Computed formation energy, lattice parameter a and density of crystals of the Cu3Au type

I calculated the formation energy, lattice parameter a and density of 10 crystals of the Cu3Au type with MACE-MPA-0, using MACE, and collected the results in the following table. Unlike the other columns, the mean atomic mass did not come from the calculations, since it follows from the formula alone.

```
crystal  formation energy (eV/atom)   a (Å)  density (g/cm³)  mean atomic mass (u)
TiPt3                        -0.862  3.9431           17.148                   158
CaBi3                        -0.404  5.0094            8.811                   167
Mg3Cd                        -0.063  4.4519            3.488                    46
Cu3Au                        -0.034  3.7889           11.833                    97
AuPt3                         0.071  4.0101           20.143                   196
NiIr3                         0.075  3.8073           19.116                   159
Cu3Ag                         0.087  3.7870            9.126                    75
CeZr3                         0.115  4.6070            7.027                   103
YZr3                          0.120  4.6447            6.009                    91
Ru3Sb                         0.230  3.9521           11.432                   106
```

The highest formation energy in the table was found for Ru3Sb, at 0.230 eV/atom, while the lowest formation energy was that of TiPt3, at -0.862 eV/atom. Sorting the crystals by mean atomic mass did not bring them into any recognisable order of formation energy. TiPt3 and NiIr3 had almost the same mean atomic mass (158 u and 159 u), but their formation energy differed clearly, at -0.862 eV/atom and 0.075 eV/atom.